### Crystals that contain molybdenum: bulk modulus, shear modulus, density and mean nearest-neighbour distance

For 15 crystals that contain molybdenum, the table reports the bulk modulus, shear modulus, density and mean nearest-neighbour distance. These are calculated values: MACE was used with MACE-MPA-0 throughout.

```
crystal            bulk modulus (GPa)  shear modulus (GPa)  density (g/cm³)  mean nearest-neighbour distance (Å)
Zr2HfMoC2N2 (Cm)                201.7                97.19              8.6                                2.231
Ti3MoSi2 (Fmm2)                 186.7                93.18              5.5                                2.559
AgPt2IrMo4 (Pmm2)               270.0               106.47             14.5                                2.732
AlMo (Cmmm)                     199.3                72.61              6.7                                2.698
Co7W3Mo3 (R3m)                  245.4               101.87             12.7                                2.458
TaW2Mo (P2/m)                   322.2               121.30             16.2                                2.754
Ta2NbMoC4 (Cmm2)                334.6               105.92             11.0                                2.246
Co3Ni3WMo (P3m1)                235.5               108.69             11.2                                2.490
MoSnSe4 (Imma)                   25.9                12.82              5.7                                2.608
Co2WMo (Cmmm)                   278.9               102.49             12.7                                2.632
Sr2CrMoO8 (I-4m2)                54.5                18.31              3.7                                1.877
TiTaMo2 (Heusler)               179.7                44.02             10.6                                2.779
AlPt2Mo (Pmm2)                  246.2                82.16             14.2                                2.717
NbMo2CN2 (Pm)                   242.7                61.21              8.1                                2.032
NbMo (P2/m)                     246.7                65.91              9.3                                2.752
```

The highest bulk modulus in the table belongs to Ta2NbMoC4, at 334.6 GPa. The lowest belongs to MoSnSe4, at 25.9 GPa. Looking at the bulk modulus and the density side by side, the two tend to rise together. Ta2NbMoC4 and AlPt2Mo go against this tendency. The bulk modulus of Ta2NbMoC4 (334.6 GPa) is higher than that of AlPt2Mo (246.2 GPa), yet its density (11.0 g/cm³) is lower than the density of AlPt2Mo (14.2 g/cm³). AlPt2Mo and NbMo2CN2 have nearly the same bulk modulus (246.2 GPa and 242.7 GPa), but clearly different values of the density: 14.2 g/cm³ and 8.1 g/cm³. If the table is split into the 3 crystals that contain tantalum and the rest, the mean bulk modulus is 278.8 GPa for the first group and 202.8 GPa for the second.